## Calculated density of states near the Fermi level, substitution energy, distance to the site's neighbours and change in volume per atom for point defects in crystals that contain barium

For 9 point defects in crystals that contain barium I give here the density of states near the Fermi level, substitution energy, distance to the site's neighbours and change in volume per atom. The values come from my own calculations with r2SCAN, run in the unnamed plane-wave code.

| crystal | crystal structure | defect | DOS within 0.4 eV of the Fermi level (states/eV per atom) | substitution energy (eV) | mean distance to neighbours (Å) | change in volume (%) |
|---|---|---|---|---|---|---|
| Ba3P | P6_3/mcm | Sr-doped, cell of 24 atoms | 1.1 | 0.048 | 3.0368 | -1.276 |
| BaRuO3 | R-3m | F-doped, cell of 30 atoms | 0.5 | -1.042 | 2.1861 | 0.218 |
| BaSi2 | P6/mmm | Ca-doped, cell of 36 atoms | 0.5 | 0.533 | 3.4086 | -1.339 |
| BaN2 | C2/c | C-doped, cell of 24 atoms | 0.5 | 0.015 | 1.1906 | 1.504 |
| Ba2IrO4 | I4/mmm | N-doped, cell of 35 atoms | 0.5 | 4.180 | 1.8695 | 0.446 |
| BaPtP | P2_13 | Se-doped, cell of 48 atoms | 0.4 | 0.017 | 2.6274 | 0.911 |
| Ba5Ga5Sn | P-6m2 | Y-doped, cell of 33 atoms | 0.4 | 0.315 | 3.4565 | -2.374 |
| BaCu4As2 | R-3m | S-doped, cell of 28 atoms | 0.2 | -0.294 | 2.6878 | -0.653 |
| Ba3Zn2Au2P4 | P-3m1 | Hg-doped, cell of 44 atoms | 0.1 | 0.675 | 2.6776 | 0.699 |

- I find the largest distance to the site's neighbours for Y-doped Ba5Ga5Sn and the smallest for C-doped BaN2, at 3.4565 Å and 1.1906 Å respectively.
- Where one crystal has a larger change in volume per atom than another, its distance to the site's neighbours is usually smaller.
- Se-doped BaPtP has a larger change in volume per atom than N-doped Ba2IrO4 (0.911 % against 0.446 %), yet its distance to the site's neighbours is larger: 2.6274 Å against 1.8695 Å.
- Hg-doped Ba3Zn2Au2P4 and F-doped BaRuO3 depart from the tendency as well. Although Hg-doped Ba3Zn2Au2P4 has the larger change in volume per atom of the two (0.699 % versus 0.218 %), its distance to the site's neighbours (2.6776 Å) is larger than that of F-doped BaRuO3 (2.1861 Å).

The defects are neutral, and their energies are for atoms exchanged with the pure elements.